Table: maximum gap near the Fermi level and maximum shift of a host atom of point defects in crystals that contain tellurium

This table holds the calculated maximum gap near the Fermi level and maximum shift of a host atom of 14 point defects in crystals that contain tellurium. The calculations were done in CP2K 2026.2 at the LDA level.

```json
[
  {"crystal": "BiSbTe2S", "crystal structure": "Cm", "defect": "Te vacancy (site 1 of 4), cell of 29 atoms", "max. gap near the Fermi level (eV)": 0.402, "max. shift of a host atom (Å)": 0.457},
  {"crystal": "CdTe", "crystal structure": "I-4m2", "defect": "Cd vacancy, +0.75% biaxial strain in the (001) plane, cell of 31 atoms", "max. gap near the Fermi level (eV)": 0.702, "max. shift of a host atom (Å)": 0.297},
  {"crystal": "Hg3Te2Br2", "crystal structure": "I2_13", "defect": "Br vacancy, cell of 27 atoms", "max. gap near the Fermi level (eV)": 1.496, "max. shift of a host atom (Å)": 0.383},
  {"crystal": "Pb5TeS4", "crystal structure": "I4/m", "defect": "Pb vacancy (next to 4 S and 2 Te), cell of 29 atoms", "max. gap near the Fermi level (eV)": 0.395, "max. shift of a host atom (Å)": 0.404},
  {"crystal": "PbTe", "crystal structure": "I4/mmm", "defect": "Pb vacancy, +1% biaxial strain in the (001) plane, cell of 31 atoms", "max. gap near the Fermi level (eV)": 0.544, "max. shift of a host atom (Å)": 0.074},
  {"crystal": "Bi3SbTe4SeS", "crystal structure": "–", "defect": "Sb-on-Bi antisite (next to 1 Se and 5 Te), sheet, cell of 20 atoms", "max. gap near the Fermi level (eV)": 0.766, "max. shift of a host atom (Å)": 0.076},
  {"crystal": "Al2TeSe", "crystal structure": "–", "defect": "Se-on-Te antisite, sheet, cell of 36 atoms", "max. gap near the Fermi level (eV)": 1.714, "max. shift of a host atom (Å)": 0.088},
  {"crystal": "ZnCd5Te3Se3", "crystal structure": "Cm", "defect": "Se-on-Te antisite (next to 3 Cd and 1 Zn), cell of 36 atoms", "max. gap near the Fermi level (eV)": 0.294, "max. shift of a host atom (Å)": 0.156},
  {"crystal": "Zn5Cd5Te8S2", "crystal structure": "Cm", "defect": "Zn interstitial, cell of 41 atoms", "max. gap near the Fermi level (eV)": 0.718, "max. shift of a host atom (Å)": 1.098},
  {"crystal": "Cd2TeSe", "crystal structure": "P-4m2", "defect": "Se interstitial, +2% biaxial strain in the (001) plane, cell of 33 atoms", "max. gap near the Fermi level (eV)": 0.517, "max. shift of a host atom (Å)": 1.238},
  {"crystal": "ScGe2SbTe5", "crystal structure": "P3m1", "defect": "Sb-on-Sc antisite, cell of 36 atoms", "max. gap near the Fermi level (eV)": 0.306, "max. shift of a host atom (Å)": 0.141},
  {"crystal": "GeBiSbTe4", "crystal structure": "R3m", "defect": "Sb-on-Bi antisite, cell of 28 atoms", "max. gap near the Fermi level (eV)": 0.218, "max. shift of a host atom (Å)": 0.087},
  {"crystal": "Mo2TeSe3", "crystal structure": "P3m1", "defect": "Te-on-Se antisite (site 3 of 3), cell of 24 atoms", "max. gap near the Fermi level (eV)": 0.442, "max. shift of a host atom (Å)": 0.054},
  {"crystal": "MoTeSe", "crystal structure": "P-6m2", "defect": "Te-on-Mo antisite (next to 6 Se), cell of 24 atoms", "max. gap near the Fermi level (eV)": 0.352, "max. shift of a host atom (Å)": 0.176}
]
```

In this table, the maximum gap near the Fermi level and the maximum shift of a host atom show no clear relation. Averaged over the 4 crystals that contain cadmium, the maximum shift of a host atom is 0.697 Å. For the remaining crystals the mean is 0.194 Å.